The table lists the band gap and effective electron mass of 6 crystals that contain indium, calculated with RPBE+D3 in GPAW. Structural relaxation was carried out beforehand with PBE+D3(BJ).

| crystal | band gap (eV) | electron mass (mₑ) |
|---|---|---|
| Ga4In4Se5S3 (P3m1) | 0.69 | 0.14 |
| InBAsN (P-6m2) | 0.55 | 0.19 |
| In4Se3S (Pmn2_1) | 0.60 | 0.10 |
| GaInSe2 (C2/m) | 0.74 | 0.19 |
| Ga2In2TeSe3 (P3m1) | 0.35 | 0.08 |
| InSbI3Cl3 (P3) | 2.07 | 0.78 |

A larger band gap is mostly accompanied by a larger effective electron mass in this table. One deviation concerns Ga4In4Se5S3 and InBAsN: with 0.69 eV against 0.55 eV, Ga4In4Se5S3 has the larger band gap, yet its effective electron mass, 0.14 mₑ, is smaller than the 0.19 mₑ of InBAsN.